For 6 crystals that contain germanium I calculated the net spin moment per atom and density of states near the Fermi level with PBE, running the calculations in the unnamed plane-wave code. The results are in the table that follows. The crystal structures used here had already been relaxed with PBEsol.

| crystal | net moment per atom (μB) | DOS within 0.2 eV of the Fermi level (states/eV per atom) |
|---|---|---|
| Co2Pt2GePb (P-6m2) | 0.5 | 0.8 |
| GaCo2Pt2Ge (P-6m2) | 0.4 | 0.8 |
| TiCo2Pt2Ge (P-6m2) | 0.3 | 0.8 |
| Co2Pt2SiGe (P-6m2) | 0.3 | 0.7 |
| Co2SiGe (P2_1/m) | 0.1 | 0.6 |
| BaMnGe2 (I4/mmm) | 0.0 | 0.7 |

A larger net spin moment per atom usually goes with a higher density of states near the Fermi level here. Compare Co2SiGe with BaMnGe2. Although Co2SiGe has the larger net spin moment per atom, 0.1 μB against 0.0 μB, its density of states near the Fermi level of 0.6 states/eV per atom is lower than that of BaMnGe2, 0.7 states/eV per atom.